**A table of densities of states near the Fermi level for crystals of three elements**

To get a feel for how such data can be read, we start from a table of 15 crystals of three elements. Their densities of states near the Fermi level were calculated with LDA in FLEUR MaX-R8.1. It is important to know that the atomic positions and cell shapes came from an earlier relaxation with rev-vdW-DF2. One column needs no calculation at all: the mean atomic mass comes straight from the formula of each crystal.

```
crystal            DOS within 0.2 eV of the Fermi level (states/eV per atom)  mean atomic mass (u)
TaSnTe4 (P-6m2)                                                        0.847                   135
ReSeS (P6_3mc)                                                         0.748                    99
NbPtS4 (P2/m)                                                          0.593                    69
HfTaTe4 (P2/m)                                                         0.509                   145
NiSnS3 (R3m)                                                           0.498                    55
Sb4PI (P4mm)                                                           0.493                   107
NbMoSe4 (P-6m2)                                                        0.472                    84
InCuBi (I4mm)                                                          0.424                   129
InCuSi (I4mm)                                                          0.414                    69
HgSbAs (P3m1)                                                          0.296                   132
Sn3Te2Se4 (P-3m1)                                                      0.291                   103
InCuAg (I4mm)                                                          0.264                    95
MoSnS4 (P3m1)                                                          0.224                    57
CdSnS2 (P4/nmm)                                                        0.215                    74
HfPtSe4 (P-3m1)                                                        0.118                   115
```

Sorting the table by density of states near the Fermi level leaves the values of mean atomic mass in no recognisable order, so the two appear unrelated in this set. Reading down the column, we find that the density of states near the Fermi level is highest for TaSnTe4, at 0.847 states/eV per atom, and lowest for HfPtSe4, at 0.118 states/eV per atom. The density of states near the Fermi level of NiSnS3 (0.498 states/eV per atom) is almost equal to that of Sb4PI (0.493 states/eV per atom), and yet their values of mean atomic mass are clearly apart: 55 u for NiSnS3 and 107 u for Sb4PI.